Table of distance to the site's neighbours, maximum gap near the Fermi level and change in volume per atom, point defects in crystals that contain gallium

The table gives distance to the site's neighbours, maximum gap near the Fermi level and change in volume per atom of 13 point defects in crystals that contain gallium. These are calculated values, obtained with PBEsol in Quantum ESPRESSO.

```
crystal,crystal structure,defect,mean distance to neighbours (Å),max. gap near the Fermi level (eV),change in volume (%)
Ga2PbO4,Ama2,4.17% Br,2.510,3.277,5.321
GaAlN2,P3m1,"Sn-doped, cell of 32 atoms",2.101,2.125,2.946
GaP,zinc blende,12.5% Si,2.302,1.110,-1.042
AlGa2N3,P3m1,25% Zn,1.980,1.413,0.870
AlGaIn3P5,R3m,"Hg-doped, cell of 40 atoms",2.538,0.799,0.706
GaHO2,Pnma,12.5% Pb,2.277,1.702,6.109
ScGa2InO6,R3,25% Zn,2.095,2.676,1.127
Sc2GaN3,P-3m1,"Si-doped, cell of 24 atoms",2.016,0.463,-2.056
Ga3AlN4,P3m1,"Ge-doped, cell of 32 atoms",1.952,1.945,1.631
AlGaO3,Cm,25% Sn,2.161,2.230,6.171
GaAlAs2,P-4m2,"Se-doped, cell of 32 atoms",2.551,0.827,1.002
GaN,Cmc2_1,"25% C, −1.5% biaxial strain in the (11-20) plane",1.952,1.764,0.864
ScGaN2,R-3m,"Ti-doped, cell of 28 atoms",2.128,1.235,-1.118
```

In most cases, a larger maximum gap near the Fermi level goes with a larger change in volume per atom. An exception: ScGa2InO6 with 25% Zn has a larger maximum gap near the Fermi level than GaHO2 with 12.5% Pb (2.676 eV, 1.702 eV), but a smaller change in volume per atom (1.127 %, 6.109 %). For crystals that contain oxygen (4 of them), the average change in volume per atom is 4.682 %. For the others it is 0.423 %. The change in volume per atom ranges from −2.056 % for Si-doped Sc2GaN3 to 6.171 % for AlGaO3 with 25% Sn.